I used SIESTA with PBEsol to calculate the electron affinity and ionisation energy for 6 films that contain tellurium. The table gives the values I obtained. All structures were taken from an earlier relaxation with PBE.

| crystal | crystal structure | film | electron affinity (eV) | ionisation energy (eV) |
|---|---|---|---|---|
| Ca4TeCI2(010) | C2/m | 10.4 Å | 1.76 | 2.474 |
| AuGe2SbTe5(11-20) | P3m1 | 6.5 Å | 4.41 | 4.458 |
| GeSn2Te2Se(11-20) | P3m1 | 6.5 Å | 4.13 | 4.735 |
| LaSbTe(100) | P4/nmm | 4.4 Å | 4.68 | 4.802 |
| In2TeS(100) | Pmn2_1 | 8.5 Å | 4.11 | 5.223 |
| Mg4TeSe3(11-20) | R3m | 6.5 Å | 3.16 | 5.551 |

The ionisation energy ranges from 2.474 eV for Ca4TeCI2(010) to 5.551 eV for Mg4TeSe3(11-20). Comparing the electron affinity with the ionisation energy, I did not see a consistent pattern in these crystals.